This section reports the c-axis Drude plasma energy and c-axis phonon-limited resistivity at 300 K of 8 crystals that contain tungsten. The values were calculated with the unnamed plane-wave code, using PBEsol.

```
crystal   structure  c-axis Drude plasma energy (eV)  c-axis phonon-limited resistivity at 300 K (μΩ cm)
W2Mo          P-3m1                              8.1                                                5.22
TaNb2WC2       P3m1                              4.5                                               18.93
TaWMoN3          R3                              6.7                                               22.28
TaWN           P3m1                              8.0                                               27.99
TiAlWMo        P4mm                              2.2                                               53.17
HfTiWC3        P3m1                              4.2                                               60.13
AlWMoC         P3m1                              2.8                                               78.55
Ta2WCN2       P-6m2                              0.8                                              395.06
```

The c-axis phonon-limited resistivities at 300 K range from 5.22 μΩ cm for W2Mo to 395.06 μΩ cm for Ta2WCN2. An inverse relation between c-axis Drude plasma energy and c-axis phonon-limited resistivity at 300 K is observed: a higher c-axis Drude plasma energy mostly goes with a lower c-axis phonon-limited resistivity at 300 K.

Compare TaWN and TaNb2WC2: the c-axis Drude plasma energy is higher for TaWN (8.0 eV against 4.5 eV), whereas the c-axis phonon-limited resistivity at 300 K of TaWN is higher (27.99 μΩ cm against 18.93 μΩ cm). This does not follow the tendency. For the subset of 4 crystals that contain carbon, the average c-axis phonon-limited resistivity at 300 K amounts to 138.17 μΩ cm, whereas the other crystals average 27.16 μΩ cm.